Each row gives distance to the site's neighbours, change in volume per atom and density of states near the Fermi level for one of 10 point defects in crystals that contain tantalum. The values come from PBEsol calculations in the unnamed code.

```
crystal     crystal structure                      defect  mean distance to neighbours (Å)  change in volume (%)  DOS within 0.4 eV of the Fermi level (states/eV per atom)
Ti3Ta2Si3                Ama2                    12.5% Sc                             3.04                   0.9                                                        0.7
Hf2Ta3C5                 R-3m                     6.67% N                             2.29                  -0.3                                                        0.3
TaCo3              Cu3Au type  Cu-doped, cell of 32 atoms                             2.56                   0.4                                                        1.0
TaGe2                  P6_222  Si-doped, cell of 27 atoms                             2.75                  -0.5                                                        0.3
TaN                   WC type   P-doped, cell of 36 atoms                             2.33                   2.7                                                        0.1
Ta2Si                  I4/mcm                      25% As                             2.63                   0.9                                                        0.6
TiTaC                    Imma                    6.25% Sc                             2.22                   0.7                                                        0.6
TaNbP2                     Cm  Te-doped, cell of 36 atoms                             2.65                   1.8                                                        0.2
TaSi2                  P6_222                    11.1% Hf                             2.72                   1.0                                                        0.3
Zr2TaNb5N5               Pmm2  Sb-doped, cell of 26 atoms                             2.42                   2.4                                                        0.5
```

The distance to the site's neighbours ranges from 2.22 Å for TiTaC with 6.25% Sc to 3.04 Å for Ti3Ta2Si3 with 12.5% Sc. In this table the density of states near the Fermi level and the distance to the site's neighbours show no clear relation. The 3 crystals that contain silicon have a mean distance to the site's neighbours of 2.80 Å. The others have a mean of 2.46 Å.